**Mean nearest-neighbour distance and formation energy of crystals of space group Cmmm that contain rhodium**

The table below contains 10 crystals of space group Cmmm that contain rhodium. For each of them it gives the mean nearest-neighbour distance and formation energy, which were calculated with MACE-MPA-0 using MACE.

```
crystal     mean nearest-neighbour distance (Å)  formation energy (eV/atom)
CuRh                                      2.587                      0.1368
Fe2CoRh                                   2.518                     -0.0423
TaAl8CuRh2                                2.569                     -0.3141
NbAl8CuRh2                                2.564                     -0.3315
TiAl8CuRh2                                2.565                     -0.3618
Al8CoCuRh2                                2.490                     -0.4756
PtRhO4                                    2.001                     -0.7762
Al4CoPtRh2                                2.550                     -0.9282
RhIr3O8                                   1.981                     -0.9477
RhIrO4                                    1.980                     -0.9529
```

There is a tendency, with some exceptions, for the mean nearest-neighbour distance to be larger in crystals where the formation energy is higher. Fe2CoRh and TiAl8CuRh2 go against this tendency. The formation energy of Fe2CoRh (-0.0423 eV/atom) is higher than that of TiAl8CuRh2 (-0.3618 eV/atom), yet its mean nearest-neighbour distance (2.518 Å) is smaller than the mean nearest-neighbour distance of TiAl8CuRh2 (2.565 Å). The mean nearest-neighbour distance ranges from 1.980 Å for RhIrO4 to 2.587 Å for CuRh.